This table collects the surface energy and net spin moment per atom of 7 films with (100) faces that contain silicon. The values come from PBE calculations carried out in the unnamed plane-wave code.

| crystal | crystal structure | film | surface energy (J/m²) | net moment per atom (μB) |
|---|---|---|---|---|
| DyCoSi(100) | Pnma | 3.5 Å | 1.303 | 1.69 |
| Mn2SiGe(100) | P2_1 | 9.2 Å | 1.479 | 0.84 |
| GdPdRuSi2(100) | I-4m2 | 6.1 Å | 1.750 | 1.42 |
| LuMnCoSi2(100) | I-4m2 | 5.8 Å | 2.060 | 0.59 |
| Co2Si(100) | Pnma | 9.8 Å | 2.323 | 0.44 |
| HfCoNiSi2(100) | I-4m2 | 5.6 Å | 2.334 | 0.06 |
| CrCoSi2(100) | P2_1 | 13.7 Å | 2.445 | 0.18 |

A higher surface energy generally goes with a smaller net spin moment per atom. An exception is GdPdRuSi2(100). With a higher surface energy than Mn2SiGe(100) (1.750 J/m² and 1.479 J/m²), it has the larger net spin moment per atom (1.42 μB and 0.84 μB).